Results for sheets that contain hafnium: electron affinity, ionisation energy and band gap

Below you find the electron affinity, ionisation energy and band gap for 15 sheets that contain hafnium. The numbers are calculated values. We used LDA in GPAW. The structures used here come from an earlier relaxation with r2SCAN+D3(BJ).

```
crystal,form,electron affinity (eV),ionisation energy (eV),band gap (eV)
ZrHf4Se10,single layer,5.29,5.725,0.44
Hf3SeS5,single layer,5.39,6.361,0.97
ZrHfSn2S8,2 layers,5.67,6.785,1.12
HfS2,3 layers,5.46,6.508,1.05
ZrHf2Se6,2 layers,5.41,5.737,0.33
Hf2SnS6,2 layers,5.85,6.726,0.88
Zr2HfSe6,3 layers,5.43,5.796,0.36
ZrHfSe3S,3 layers,5.51,5.887,0.37
HfSe2,4 layers,5.38,5.724,0.34
ZrHfSe4,single layer,5.38,5.740,0.36
Zr2Hf3S10,single layer,5.56,6.556,1.00
HfSn2Se5S,single layer,5.75,6.041,0.29
ZrHfSe2S2,single layer,5.43,5.987,0.56
Hf2TiSe3S3,single layer,5.66,5.820,0.16
ZrHf2Se2S4,single layer,5.37,6.170,0.80
```

Compare the band gap with the ionisation energy. On the whole, a larger band gap comes with a higher ionisation energy. ZrHf4Se10 and HfSn2Se5S break the pattern. ZrHf4Se10 has the larger band gap, at 0.44 eV against 0.29 eV. Its ionisation energy, 5.725 eV, is lower than the 6.041 eV of HfSn2Se5S. The same happens with HfSe2 and Hf2TiSe3S3. HfSe2 has a larger band gap than Hf2TiSe3S3 (0.34 eV vs. 0.16 eV). But the ionisation energy of HfSe2 is lower: 5.724 eV vs. 5.820 eV. The band gap spans a range from 0.16 eV for Hf2TiSe3S3 to 1.12 eV for ZrHfSn2S8. The mean band gap is 0.45 eV for the 11 crystals that contain selenium. It is 1.01 eV for all the others.